Values of mean nearest-neighbour distances across crystals that contain arsenic

We ran TPSS calculations in VASP 6.6.1 on 15 crystals that contain arsenic and collected their mean nearest-neighbour distances in the table below. The mean atomic mass column is taken from the formula, not from any of the runs.

```
crystal	structure	mean nearest-neighbour distance (Å)	mean atomic mass (u)
AlGa2As2N	I-4m2	2.2604	55
Al2InBAs4	P3m1	2.3639	60
In5BAs4P2	P1	2.3786	79
BeCdSn2As4	I-42m	2.4182	82
MgSiAs2	Pna2_1	2.4248	51
SiSnAs2	I-42d	2.5158	74
Al2SbAs	R3m	2.5316	63
LiZnAs	half-Heusler	2.5658	49
MgSnAsP	I2_12_12_1	2.5735	62
AlInSbAs	P-4m2	2.6239	85
In3SbAsP	Imm2	2.6723	95
InIrAs	half-Heusler	2.6894	127
In4SbAs3	P-43m	2.7043	101
In3SbAs2	I-4m2	2.7138	103
BaAgAs	P6_3/mmc	2.9508	107
```

The mean atomic mass and the mean nearest-neighbour distance mostly rise together here, with a few crystals out of step. An exception to watch for is In5BAs4P2. Its mean atomic mass of 79 u is above the 49 u of LiZnAs, and still its mean nearest-neighbour distance (2.3786 Å) is smaller than that of LiZnAs (2.5658 Å). BeCdSn2As4 and MgSnAsP are another exception: BeCdSn2As4 has the higher mean atomic mass (82 u against 62 u), yet its mean nearest-neighbour distance is smaller (2.4182 Å against 2.5735 Å). The mean nearest-neighbour distance ranges from 2.2604 Å for AlGa2As2N up to 2.9508 Å for BaAgAs.